Calculated elastic constant C11 and transverse speed of sound for crystals of space group P4/mmm

For 11 crystals of space group P4/mmm, the elastic constant C11 and transverse speed of sound given below were obtained from PET-MAD-S 1.6 calculations performed in UPET.

| crystal | C11 (GPa) | transverse speed of sound (km/s) |
|---|---|---|
| NbVC2 | 447.3 | 4.8 |
| CsRbMg2F6 | 121.7 | 3.2 |
| CaMgS2 | 128.1 | 4.2 |
| TiNbAl5Cu | 201.7 | 4.3 |
| MoTeO6 | 569.0 | 5.1 |
| HfGeN2 | 383.8 | 3.3 |
| ZrVCN | 413.6 | 4.9 |
| RbMg2TlF6 | 128.3 | 2.9 |
| K2SnPbH6 | 66.2 | 1.9 |
| Sc5InN6 | 408.9 | 5.4 |
| Pt5SnPb | 190.6 | 1.6 |

The elastic constant C11 of MoTeO6, 569.0 GPa, is the highest elastic constant C11 in the set. At the other end lies K2SnPbH6, with 66.2 GPa. A higher elastic constant C11 generally goes with a higher transverse speed of sound in this set. Comparing Pt5SnPb with CsRbMg2F6 gives a counterexample. The elastic constant C11 of Pt5SnPb (190.6 GPa) exceeds that of CsRbMg2F6 (121.7 GPa), while the transverse speed of sound of Pt5SnPb (1.6 km/s) is lower than that of CsRbMg2F6 (3.2 km/s). Separating the 3 crystals that contain magnesium from the others gives mean elastic constant C11 values of 126.0 GPa and 335.1 GPa, respectively.